## Young's modulus, minimum direct gap and elastic constant C11 of crystals that contain oxygen

VASP calculations with PBE+D3(BJ) gave the Young's modulus, minimum direct gap and elastic constant C11 of the 17 crystals that contain oxygen tabulated below.

```
crystal    structure  Young's modulus (GPa)  minimum direct gap (eV)  C11 (GPa)
LuScI2O2        P4mm                     63                    2.814     151.69
CdH2O2         P-3m1                     61                    2.045     109.85
Bi2S2O        P4/nmm                     83                    0.891     139.87
WO2         P6_3/mmc                    155                    1.532     526.18
V2MoSiO10        P-4                     77                    1.700     136.51
LiBiSO        P4/nmm                    104                    1.622     150.03
BiIO          P4/nmm                     55                    1.857     102.65
MgPbO2          P4mm                     46                    2.367     120.34
Bi2Te2O       P4/nmm                     47                    0.762      98.25
SiO2          P3_221                     90                    6.093      78.58
Bi2IBrO2        P4mm                     58                    2.007     109.58
GeO2        P4_2/mnm                    317                    1.384     273.36
LaBiTe2O      P4/nmm                     55                    0.779     106.23
BiBrO         P4/nmm                     63                    2.369     117.49
ScInO3          P3m1                     79                    1.222     230.33
BiClO         P4/nmm                     80                    2.950     133.76
SnO2        P4_2/mnm                    221                    0.788     217.96
```

Crystals with a higher elastic constant C11 mostly have a higher Young's modulus. MgPbO2 and SiO2 run against the tendency. MgPbO2 has the higher elastic constant C11, 120.34 GPa against 78.58 GPa, yet the lower Young's modulus, 46 GPa against 90 GPa. Series with one element going down a group: BiClO 80 GPa, BiBrO 63 GPa, BiIO 55 GPa. The Young's modulus falls throughout. The highest Young's modulus belongs to GeO2 (317 GPa), the lowest Young's modulus to MgPbO2 (46 GPa).